Calculated minimum optical phonon frequency and lattice parameter a of crystals of space group I4/mmm

Using CP2K 2026.2 with optB88-vdW, I obtained minimum optical phonon frequency and lattice parameter a for 10 crystals of space group I4/mmm. These are listed in the table.

| crystal | min. optical phonon at Γ (cm⁻¹) | a (Å) |
|---|---|---|
| AlTc2 | 253 | 2.99 |
| Hf2Au | 77 | 3.25 |
| NbAu2 | 125 | 3.48 |
| YC2 | 329 | 3.67 |
| LuNi2Si2 | 69 | 3.92 |
| Sr2HfO4 | 49 | 4.08 |
| Sr2ZrO4 | 79 | 4.14 |
| CaPd2P2 | 69 | 4.20 |
| Sn4PbS5 | -75 | 4.20 |
| BaAl4 | 66 | 4.61 |

The minimum optical phonon frequency and the lattice parameter a tend to move in opposite directions: a higher minimum optical phonon frequency usually comes with a smaller lattice parameter a. This does not hold for CaPd2P2 and Sr2HfO4. Although CaPd2P2 has the higher minimum optical phonon frequency (69 cm⁻¹ against 49 cm⁻¹), its lattice parameter a of 4.20 Å is larger than that of Sr2HfO4, 4.08 Å.

Where the phonon table shows a negative frequency, the mode is in fact imaginary. This tells me the structure cannot remain stable in this form.